Crystals of space group R-3m and their band gap and minimum optical phonon frequency

Each row is one of 6 crystals of space group R-3m, and the columns give its band gap and minimum optical phonon frequency as calculated with PBE using VASP.

```
crystal,band gap (eV),min. optical phonon at Γ (cm⁻¹)
MgAl,0.0,143.11
NaYO2,4.3,124.27
NaLuS2,2.3,112.81
YSc4N5,0.0,110.61
CaCdF4,4.2,106.36
Hf5C2N3,0.0,71.83
```

Sorting by minimum optical phonon frequency does not sort the crystals by band gap in any clear way, so the two seem unrelated in this table. With 112.81 cm⁻¹ and 110.61 cm⁻¹, NaLuS2 and YSc4N5 are close in minimum optical phonon frequency, yet their band gap is quite different, 2.3 eV and 0.0 eV. Keep in mind that PBE usually gives band gaps below the measured values.